### Calculated electron affinity, ionisation energy and band gap of sheets that contain germanium

This table holds calculated electron affinity, ionisation energy and band gap of 6 sheets that contain germanium. Method: LDA, program: GPAW. Atomic positions and cells were first relaxed with r2SCAN+D3(BJ).

```
crystal           form  electron affinity (eV)  ionisation energy (eV)  band gap (eV)
CdGeBr6   single layer                   5.442                     6.8           1.40
GeSn2Se6  single layer                   5.492                     5.9           0.37
GeSnSe4   single layer                   5.572                     5.8           0.25
CrGeTe3       2 layers                   4.889                     5.2           0.30
Ge3As2P       2 layers                   4.277                     5.2           0.88
GeAs          2 layers                   4.261                     5.1           0.81
```

Crystals with a higher ionisation energy mostly have a larger electron affinity as well. An exception: CdGeBr6 has a higher ionisation energy than GeSnSe4 (6.8 eV against 5.8 eV), while its electron affinity is smaller (5.442 eV against 5.572 eV). CdGeBr6 has the highest ionisation energy in the table, 6.8 eV, and GeAs the lowest, 5.1 eV.